# The mean nearest-neighbour distance and work function of films with (100) faces that contain sulfur

The table below lists the mean nearest-neighbour distance and work function of 9 films with (100) faces that contain sulfur, calculated with PBEsol in GPAW.

| crystal | crystal structure | film | mean nearest-neighbour distance (Å) | work function (eV) |
|---|---|---|---|---|
| Rb3AuHg2S3(100) | – | 10 Å, Hg at the surface | 2.79 | 3.856 |
| BaNiS2(100) | P4/nmm | 10.8 Å | 2.44 | 3.936 |
| CsCoCuS2(100) | I-4m2 | 3.8 Å | 2.39 | 4.039 |
| Ga3SbS4(100) | I4/mmm | 8.1 Å | 2.56 | 4.253 |
| CuSbS2(100) | Pmn2_1 | 7.7 Å | 2.37 | 4.548 |
| Rb3In2AuS3(100) | – | 10 Å, In at the surface | 2.82 | 4.550 |
| PdSeS(100) | Pca2_1 | 11.5 Å | 2.28 | 4.765 |
| AlIn2Cu3SO5(100) | – | 14 Å, S at the surface | 1.93 | 4.889 |
| Ge3Sn3S2O10(100) | – | 10 Å, S at the surface | 1.99 | 5.814 |

Of all entries, Ge3Sn3S2O10(100) shows the largest work function and Rb3AuHg2S3(100) the smallest, with values of 5.814 eV and 3.856 eV. Crystals with a larger work function tend to have a smaller mean nearest-neighbour distance. The trend does not hold for Rb3In2AuS3(100) and BaNiS2(100). Although the work function of Rb3In2AuS3(100) is larger, at 4.550 eV compared with 3.936 eV, its mean nearest-neighbour distance is larger: 2.82 Å against 2.44 Å.